**Table of outward shift of the neighbours and maximum shift of a host atom for point defects in crystals that contain oxygen**

The table below covers 11 point defects in crystals that contain oxygen. For each one it gives the outward shift of the neighbours and maximum shift of a host atom as I computed them with PET-OMat-S in UPET.

```
crystal       crystal structure                                                                 defect  mean outward shift of neighbours (Å)  max. shift of a host atom (Å)
BiFeO3                      R3c                                           Fe vacancy, cell of 29 atoms                                  0.28                          0.491
BaSrTi2O6                  P4mm                             Ti vacancy (5-fold site), cell of 29 atoms                                  0.16                          0.266
Sr2Fe2Se2OF2             I4/mmm                                           Sr vacancy, cell of 35 atoms                                  0.24                          0.241
GaInO3                      R32                                           Ga vacancy, cell of 39 atoms                                  0.22                          0.239
Mg4SiSnO8                 F-43m                                    Si-on-Mg antisite, cell of 28 atoms                                  0.01                          0.202
BaTiO3                     Amm2  Ba vacancy, −2.4% biaxial strain in the (001) plane, cell of 29 atoms                                  0.03                          0.140
Hf2TiVO8                   Cmm2                       V-on-Hf antisite (site 2 of 2), cell of 24 atoms                                 −0.08                          0.099
CdNi3O4                   Pm-3m                                           Cd vacancy, cell of 31 atoms                                  0.01                          0.094
Sn3PbO8                    Cmmm                             Sn vacancy (site 2 of 2), cell of 23 atoms                                  0.05                          0.074
AlGa3O6                      R3                                    Ga-on-Al antisite, cell of 40 atoms                                  0.06                          0.072
TiIr2RuO8                  Pmmm                      Ru-on-Ir antisite (site 1 of 2), cell of 24 atoms                                 −0.01                          0.015
```

The maximum shift of a host atom ranges from 0.015 Å for the Ru-on-Ir antisite in TiIr2RuO8 up to 0.491 Å for the Fe vacancy in BiFeO3. I see a tendency for a larger maximum shift of a host atom to come with a larger outward shift of the neighbours, with a few entries that don't follow it.

One case that doesn't fit is the Si-on-Mg antisite in Mg4SiSnO8 compared with the Ga-on-Al antisite in AlGa3O6. The maximum shift of a host atom of the Si-on-Mg antisite in Mg4SiSnO8 is 0.202 Å and that of the Ga-on-Al antisite in AlGa3O6 is 0.072 Å, but the outward shift of the neighbours of the Si-on-Mg antisite in Mg4SiSnO8 (0.01 Å) is smaller than the 0.06 Å of the Ga-on-Al antisite in AlGa3O6. Likewise, the V-on-Hf antisite in Hf2TiVO8 has a larger maximum shift of a host atom than the Sn vacancy in Sn3PbO8 (0.099 Å compared with 0.074 Å), and still its outward shift of the neighbours is smaller, at −0.08 Å compared with 0.05 Å.